**Minimum direct gap and electron affinity for a set of films with (101) faces**

Listed here are 10 films with (101) faces with their minimum direct gap and electron affinity, each obtained from an LDA calculation in VASP 6.6.1.

```
crystal        crystal structure                    film  minimum direct gap (eV)  electron affinity (eV)
Ge3Se2O4(101)                  –  7 Å, Se at the surface                    0.801                   4.836
TlSe(101)                 I4/mcm                  10.3 Å                    0.717                   4.652
GeO2(101)                      –   7 Å, O at the surface                    1.185                   6.585
C(101)                    I4/mmm         8.6 Å, H-capped                    3.179                   1.105
Bi2SeO2(101)              I4/mmm                  11.0 Å                    1.411                   3.474
SiO2(101)               P4_12_12                   8.0 Å                    5.368                   3.538
Ge(101)                   I4/mmm        10.3 Å, H-capped                    1.254                   4.022
YClO(101)                 P4/nmm                   6.6 Å                    4.298                   2.404
Zn2GeS4(101)               I-42m                  14.0 Å                    2.417                   3.973
InTlTe2(101)              I4/mcm                  10.7 Å                    0.827                   4.364
```

Crystals with a larger minimum direct gap mostly have a smaller electron affinity, though not in every case. For GeO2(101) and TlSe(101), things go the other way: GeO2(101) leads in minimum direct gap with 1.185 eV against 0.717 eV, but its electron affinity is larger, at 6.585 eV compared with 4.652 eV.